Density of states near the Fermi level and net spin moment per atom in a set of crystals of three elements

All values in the table are calculated results: the density of states near the Fermi level and net spin moment per atom of 9 crystals of three elements, obtained with WC in Elk 10.4.9. All crystal structures come from an earlier relaxation with PBEsol.

| crystal | structure | DOS within 0.2 eV of the Fermi level (states/eV per atom) | net moment per atom (μB) |
|---|---|---|---|
| ErNiSb | half-Heusler | 2.569 | 0.94 |
| Ti3MnS6 | R-3 | 0.449 | 0.29 |
| Dy2CF2 | P-3m1 | 2.138 | 2.00 |
| BaMn2Sn2 | I4/mmm | 0.410 | 0.00 |
| DyNiSb | half-Heusler | 2.720 | 1.64 |
| MnFe2Si | Heusler | 1.004 | 0.75 |
| MnZnTe2 | R-3m | 0.507 | 0.94 |
| Co2NiSn | P4/mmm | 1.323 | 0.52 |
| BaMn2Pb2 | I4/mmm | 0.412 | 0.00 |

In general, the density of states near the Fermi level and the net spin moment per atom go up together, although not in every case. Co2NiSn and MnZnTe2 depart from this pattern. The density of states near the Fermi level is higher for Co2NiSn (1.323 states/eV per atom) than for MnZnTe2 (0.507 states/eV per atom), yet the net spin moment per atom of Co2NiSn, at 0.52 μB, is smaller than the 0.94 μB found for MnZnTe2. On average, the net spin moment per atom is 0.40 μB for the 5 crystals that contain manganese and 1.27 μB for the rest.